The maximum shift of a host atom and outward shift of the neighbours of 9 point defects in crystals that contain oxygen were obtained from SevenNet-l3i5 calculations performed with SevenNet 0.13.0 and are collected in the table.

| crystal | crystal structure | defect | max. shift of a host atom (Å) | mean outward shift of neighbours (Å) |
|---|---|---|---|---|
| Li4CoCuO4 | P2/m | Cu-on-Co antisite, cell of 40 atoms | 0.0 | -0.029 |
| ScInO3 | R-3 | In-on-Sc antisite, cell of 40 atoms | 0.1 | 0.054 |
| Ba2HfTiO6 | Fm-3m | Ba vacancy, cell of 39 atoms | 0.1 | 0.063 |
| MgNiO2 | R-3m | O vacancy, cell of 27 atoms | 0.1 | 0.018 |
| BPO4 | I-4 | P vacancy, cell of 29 atoms | 0.2 | -0.043 |
| AgO | P4_2/mmc | O vacancy, cell of 31 atoms | 0.2 | -0.155 |
| TaNbO5 | Pm | O vacancy (next to 1 Nb and 2 Ta), cell of 27 atoms | 0.2 | 0.122 |
| PbSbBrO2 | I4mm | Pb-on-Sb antisite, cell of 25 atoms | 0.3 | 0.261 |
| GaInCu2O4 | P-3m1 | O vacancy (next to 1 Cu and 3 Ga), cell of 31 atoms | 0.4 | -0.056 |

Within this table, the outward shift of the neighbours shows no recognisable trend with the maximum shift of a host atom. The largest outward shift of the neighbours in the table is found for the Pb-on-Sb antisite in PbSbBrO2 (0.261 Å), and the smallest for the O vacancy in AgO (-0.155 Å).